## Computed band gap and ionisation energy for a set of films with (11-20) faces that contain selenium

Here the band gap and ionisation energy of 11 films with (11-20) faces that contain selenium are shown. Each value was calculated in Quantum ESPRESSO 7.5, with PBEsol as the method.

| crystal | crystal structure | film | band gap (eV) | ionisation energy (eV) |
|---|---|---|---|---|
| Cd3HgTe3Se(11-20) | R3m | 9.1 Å | 1.14 | 5.3 |
| ZnCdSeS(11-20) | P3m1 | 8.0 Å | 1.86 | 5.9 |
| ZnAlAsSe(11-20) | R3m | 8.0 Å | 1.73 | 5.6 |
| NaBiSe2(11-20) | R3m | 9.8 Å | 1.33 | 5.2 |
| Y4TeSeC2(11-20) | – | 7 Å, Te at the surface | 0.66 | 3.7 |
| Sn2Pb3Se4S(11-20) | R3m | 4.2 Å | 1.28 | 4.7 |
| Pb5SeS4(11-20) | R-3m | 4.2 Å | 1.70 | 4.8 |
| MgHg2SeS2(11-20) | P3m1 | 4.2 Å | 2.28 | 6.0 |
| Ge5Te2Se2S(11-20) | R3m | 8.0 Å | 0.57 | 4.7 |
| MgHgTeSe(11-20) | R3m | 6.7 Å | 1.36 | 5.4 |
| Y2SeC(11-20) | – | 7 Å, Se at the surface | 0.73 | 3.4 |

For MgHg2SeS2(11-20), the ionisation energy is highest in the table, at 6.0 eV. For Y2SeC(11-20), it is lowest, at 3.4 eV. In general, the band gap tends to be larger where the ionisation energy is higher. This is a tendency, not a strict rule. An exception to this tendency is formed by Cd3HgTe3Se(11-20) and Pb5SeS4(11-20). The ionisation energy of Cd3HgTe3Se(11-20) is higher (5.3 eV against 4.8 eV), yet its band gap (1.14 eV) is smaller than that of Pb5SeS4(11-20) (1.70 eV).